Using tblite, we computed the maximum shift of a host atom, outward shift of the neighbours and density of states near the Fermi level of 11 point defects in crystals that contain sulfur at the GFN1-xTB level. The results are listed in the table.

| crystal | crystal structure | defect | max. shift of a host atom (Å) | mean outward shift of neighbours (Å) | DOS within 0.4 eV of the Fermi level (states/eV per atom) |
|---|---|---|---|---|---|
| NbW2MoS8 | P-6m2 | S vacancy (site 3 of 4), cell of 35 atoms | 0.121 | −0.1 | 0.256 |
| NbW2Se3S3 | – | W vacancy (site 2 of 2), sheet, cell of 26 atoms | 0.429 | −0.1 | 0.536 |
| NbMoS4 | P-6m2 | S-on-Nb antisite, cell of 24 atoms | 0.580 | 0.0 | 0.338 |
| TaW3SeS7 | P3m1 | S vacancy (site 5 of 7), cell of 35 atoms | 0.115 | −0.1 | 0.278 |
| NbWMo2S8 | Cm | S vacancy (site 3 of 8), cell of 23 atoms | 0.119 | −0.1 | 0.368 |
| NbS2 | – | Nb-on-S antisite, sheet, cell of 36 atoms | 0.228 | 0.0 | 0.985 |
| NbW3S8 | Pmm2 | S vacancy (site 2 of 4), cell of 23 atoms | 0.195 | −0.1 | 0.192 |
| NbW3SeS7 | Pm | S vacancy (site 1 of 7), cell of 23 atoms | 0.300 | −0.2 | 0.217 |
| NbWSeS3 | – | Nb vacancy, sheet, cell of 35 atoms | 0.144 | 0.0 | 0.559 |
| NbMo3S8 | Pmm2 | Nb-on-Mo antisite (site 3 of 3), cell of 24 atoms | 0.020 | 0.0 | 0.514 |
| Pt3TeSe4S | Cm | S-on-Se antisite (site 2 of 4), cell of 27 atoms | 0.084 | −0.1 | 0.188 |

We find no evident connection between the maximum shift of a host atom and the density of states near the Fermi level for this set of crystals.